# Density, formation energy and volume per atom of crystals that contain tantalum

The rows hold 9 crystals that contain tantalum. Their density, formation energy and volume per atom are calculated values, obtained with PET-OMAD-S in UPET 0.3.1.

| crystal | structure | density (g/cm³) | formation energy (eV/atom) | volume per atom (Å³) |
|---|---|---|---|---|
| Zr2HfTaSi4 | Pmmm | 8.048 | -0.517 | 16.9 |
| Ta2Si | I4/mcm | 13.649 | -0.606 | 15.8 |
| TaNbW12 | Cmmm | 18.459 | -0.016 | 15.9 |
| TaNbN2 | P31m | 11.112 | -1.314 | 11.3 |
| Ta5Sb4 | I4/m | 12.507 | -0.203 | 20.5 |
| TaPd2 | Immm | 14.262 | -0.502 | 15.3 |
| ZrTaSiGe | Pmm2 | 9.033 | -0.423 | 17.1 |
| Li2TaSbN4 | C2/m | 7.220 | -0.546 | 10.7 |
| TaNb2V2N5 | R3m | 9.192 | -1.163 | 9.7 |

The volume per atom ranges from 9.7 Å³ for TaNb2V2N5 to 20.5 Å³ for Ta5Sb4. Where the volume per atom is larger, the formation energy is mostly higher too. ZrTaSiGe breaks the tendency. With 17.1 Å³, its volume per atom is larger than the 15.9 Å³ of TaNbW12. Its formation energy of -0.423 eV/atom is lower than the -0.016 eV/atom of TaNbW12. The 3 crystals that contain nitrogen have a mean volume per atom of 10.6 Å³. The others average 16.9 Å³.